## Table of elastic constant C44, longitudinal speed of sound, maximum zone-centre phonon frequency without LO shift and minimum optical phonon frequency for crystals that contain tellurium

Listed here are the elastic constant C44, longitudinal speed of sound, maximum zone-centre phonon frequency without LO shift and minimum optical phonon frequency of 10 crystals that contain tellurium. All values were obtained from PET-OMat-S calculations run in UPET 0.3.1.

\begin{tabular}{lrrrrr}
\hline
crystal & structure & C44 (GPa) & longitudinal speed of sound (km/s) & max. phonon at Γ, no LO shift (cm⁻¹) & min. optical phonon at Γ (cm⁻¹) \\
\hline
Zn5TeSe2S2 & I-4m2 & 36.8 & 4.41 & 289 & 47.2 \\
Zn6TeSe4S & P3m1 & 23.2 & 4.23 & 299 & 30.2 \\
Sm2TeS2 & P-3m1 & 32.5 & 3.89 & 266 & 68.8 \\
CuGeTe2 & P4/mmm & 14.6 & 3.48 & 100 & -31.6 \\
GaSnTe2 & P4/mmm & 13.5 & 3.28 & 82 & 37.2 \\
Cd2TeSe & R3m & 11.8 & 3.27 & 163 & 31.1 \\
MgPb2Te2Se & P-3m1 & 29.1 & 3.18 & 202 & 42.0 \\
MgZnHgTe3 & P3m1 & 12.9 & 3.17 & 248 & 25.4 \\
Hg5TeSeS3 & R3m & 12.0 & 2.86 & 253 & 15.8 \\
Hg7Te5Se2 & R3m & 12.4 & 2.67 & 151 & 14.1 \\
\hline
\end{tabular}

Where a crystal has a higher longitudinal speed of sound than another, its elastic constant C44 is in most cases higher as well. A counterexample is given by CuGeTe2 and MgPb2Te2Se. Although CuGeTe2 has the higher longitudinal speed of sound (3.48 km/s against 3.18 km/s), a lower elastic constant C44 is obtained for it (14.6 GPa against 29.1 GPa). Negative values in the phonon table are used to denote imaginary frequencies, and an imaginary frequency indicates that the structure is not stable in this form.